Band gap, electron affinity and ionisation energy in a set of films that contain nitrogen

For 13 films that contain nitrogen, the table gives the band gap, electron affinity and ionisation energy. These values come from calculations with PBE, carried out in GPAW.

| crystal | crystal structure | film | band gap (eV) | electron affinity (eV) | ionisation energy (eV) |
|---|---|---|---|---|---|
| Sr2NF(11-20) | – | 8 Å, F at the surface | 0.6 | 1.86 | 2.41 |
| Ca2NF(11-20) | R-3m | 5.3 Å | 0.4 | 2.43 | 2.80 |
| AlAuC2N4(010) | C2/m | 4.8 Å | 2.6 | 3.19 | 5.78 |
| Al2PN(11-20) | R3m | 3.4 Å | 2.6 | 3.24 | 5.87 |
| MgGeN2(010) | Pna2_1 | 16.6 Å | 2.2 | 3.31 | 5.49 |
| ZnSiN2(100) | Pna2_1 | 7.9 Å | 2.0 | 3.55 | 5.56 |
| ScInN2(010) | Cmmm | 11.5 Å | 0.2 | 3.64 | 3.84 |
| GaAlN2(11-20) | P3m1 | 6.3 Å | 2.2 | 3.67 | 5.86 |
| In2AsN(11-20) | P3m1 | 3.9 Å | 1.2 | 3.80 | 5.03 |
| AlBPN(11-20) | P3m1 | 4.8 Å | 1.4 | 3.97 | 5.42 |
| MgSnN2(11-20) | P3m1 | 3.5 Å | 1.2 | 4.29 | 5.53 |
| InAlN2(110) | I-42d | 6.7 Å | 0.9 | 4.30 | 5.22 |
| Ge6As2N4O3(110) | – | 9 Å, As at the surface | 0.4 | 4.95 | 5.34 |

The ionisation energy spans from 2.41 eV for Sr2NF(11-20) up to 5.87 eV for Al2PN(11-20). If we compare the band gap with the ionisation energy, we find that the two rise together for the most part. Sr2NF(11-20) does not fit this tendency: its band gap is larger than that of ScInN2(010) (0.6 eV against 0.2 eV), yet its ionisation energy is lower (2.41 eV against 3.84 eV). The mean ionisation energy is 5.63 eV for the 5 crystals that contain aluminium and 4.50 eV for all the others.